## Calculated effective hole mass and band gap of crystals that contain tellurium

Below are 6 crystals that contain tellurium. Their effective hole mass and band gap were calculated with PBEsol+D3. The program was GPAW. Structure relaxation was done separately, with r2SCAN. Unlike the other values, the mean atomic mass is fixed by the formula.

```
crystal               hole mass (mₑ)  band gap (eV)  mean atomic mass (u)
MgZn3Te2Se2 (P3m1)             0.248            0.4                  79.2
Cd6TeSe4S (Cm)                 0.165            0.3                  95.8
Al2CdTe4 (I-4)                 0.323            1.6                  96.7
BeCd4Te3Se2 (Cm)               0.188            0.5                  99.9
MgZn5Te6 (Pmm2)                0.209            1.3                  93.1
MgZnCdTeSe2 (Cmc2_1)           0.279            1.0                  81.3
```

As a rule, a larger band gap goes with a larger effective hole mass in this table. The tendency does not hold for BeCd4Te3Se2 and MgZn3Te2Se2. The band gap of BeCd4Te3Se2 is 0.5 eV, that of MgZn3Te2Se2 is 0.4 eV. The effective hole mass of BeCd4Te3Se2 is 0.188 mₑ, that of MgZn3Te2Se2 is 0.248 mₑ, so it is smaller for BeCd4Te3Se2. No crystal in the table has an effective hole mass above that of Al2CdTe4, which is 0.323 mₑ. No crystal has one below that of Cd6TeSe4S, which is 0.165 mₑ.